For 7 single layers, the effective electron mass and band gap were calculated with WC using GPAW 26.7.0. The results are given below. The geometries used here had been relaxed with PBEsol.

| crystal | electron mass (mₑ) | band gap (eV) |
|---|---|---|
| PbS | 0.1 | 1.5 |
| CdBiSe2Cl | 0.2 | 0.7 |
| CdBiS2Cl | 0.2 | 1.2 |
| CdS | 0.5 | 0.8 |
| MnCdBr4 | 1.0 | 1.8 |
| MnCdBr3Cl | 1.0 | 1.9 |
| MnCdBrCl3 | 1.2 | 2.0 |

- Crystals with a larger band gap tend to have a larger effective electron mass.
- The tendency does not hold for PbS and CdS. Although PbS has the larger band gap, 1.5 eV compared with 0.8 eV, its effective electron mass of 0.1 mₑ is smaller than the 0.5 mₑ of CdS.
- Of the crystals listed, MnCdBrCl3 has the largest effective electron mass (1.2 mₑ) and PbS the smallest effective electron mass (0.1 mₑ).
- The mean effective electron mass is 1.1 mₑ among the 3 crystals that contain bromine and 0.2 mₑ among the others.